The following table contains the estimated Vickers hardness and minimum optical phonon frequency of 11 crystals that contain silicon. These values were obtained by calculation with PET-OMat-S+D3(BJ), run in UPET. No calculation was needed for the mean atomic mass, which was derived from the formula of each crystal.

```
crystal          mean atomic mass (u)  estimated Vickers hardness (GPa)  min. optical phonon at Γ (cm⁻¹)
Si3Ge6Sn5 (R3m)                 79.54                                 5                             28.1
Si6GeSn5 (P3m1)                 69.56                                 5                             28.9
SiGeSn2 (R3m)                   84.53                                 5                             40.9
SiGeSnN4 (Pm)                   39.35                                 9                             75.8
Si3Sn3N8 (C2)                   39.46                                11                             90.8
Si5SnN8 (Pm)                    26.51                                13                            101.4
Si7SnC8 (Cm)                    25.71                                25                            121.6
Si3Ge3N8 (R3)                   29.59                                18                            167.5
Si3Ge3N8 (C2)                   29.59                                19                            180.4
Si3Ge3N8 (R-3m)                 29.59                                31                            222.7
Si5CN8 (I-4)                    18.89                                27                            285.9
```

The minimum optical phonon frequency ranged from 28.1 cm⁻¹ for Si3Ge6Sn5 to 285.9 cm⁻¹ for Si5CN8. The minimum optical phonon frequency and the estimated Vickers hardness generally rose together: a higher minimum optical phonon frequency mostly went with a higher estimated Vickers hardness. This tendency did not hold for Si3Ge3N8 (R3) and Si7SnC8. Although Si3Ge3N8 (R3) had the higher minimum optical phonon frequency (167.5 cm⁻¹ against 121.6 cm⁻¹), its estimated Vickers hardness of 18 GPa was lower than the 25 GPa of Si7SnC8. The 7 crystals that contain tin had a mean minimum optical phonon frequency of 69.6 cm⁻¹, compared with 214.1 cm⁻¹ for the others.